The extinction coefficient at 193 nm and mean nearest-neighbour distance of 15 crystals of space group I-4 were calculated with VASP 6.6.1 at the PBEsol level and are collected in the table.

<table>
<tr><th>crystal</th><th>extinction coefficient at 193 nm</th><th>mean nearest-neighbour distance (Å)</th></tr>
<tr><td>ZnCuAgSiSe4</td><td>2.11</td><td>2.377</td></tr>
<tr><td>Mg2SiSnAs4</td><td>2.43</td><td>2.457</td></tr>
<tr><td>NaAlAgBS4</td><td>1.68</td><td>2.146</td></tr>
<tr><td>AlAg2BS4</td><td>1.71</td><td>2.117</td></tr>
<tr><td>MgCuAgSiSe4</td><td>2.01</td><td>2.388</td></tr>
<tr><td>MgBeGe2P4</td><td>2.62</td><td>2.268</td></tr>
<tr><td>AlGaCu2Se4</td><td>2.30</td><td>2.397</td></tr>
<tr><td>Na2AlBS4</td><td>2.07</td><td>2.189</td></tr>
<tr><td>AlGaAu2Se4</td><td>1.84</td><td>2.461</td></tr>
<tr><td>ZnCu2GeS4</td><td>2.14</td><td>2.268</td></tr>
<tr><td>GaCd2AgO4</td><td>0.78</td><td>2.000</td></tr>
<tr><td>CuAgHgSiSe4</td><td>1.88</td><td>2.403</td></tr>
<tr><td>ZrZnCuAgSe4</td><td>1.50</td><td>2.444</td></tr>
<tr><td>AlGaAg2Se4</td><td>2.04</td><td>2.458</td></tr>
<tr><td>MgAg2SnSe4</td><td>1.87</td><td>2.577</td></tr>
</table>

The highest extinction coefficient at 193 nm belongs to MgBeGe2P4 (2.62), the lowest extinction coefficient at 193 nm to GaCd2AgO4 (0.78). Knowing the extinction coefficient at 193 nm of a crystal here says little about its mean nearest-neighbour distance. In AlGaCu2Se4 2.30, AlGaAg2Se4 2.04, AlGaAu2Se4 1.84, where one element moves down its group, the extinction coefficient at 193 nm goes down at every step.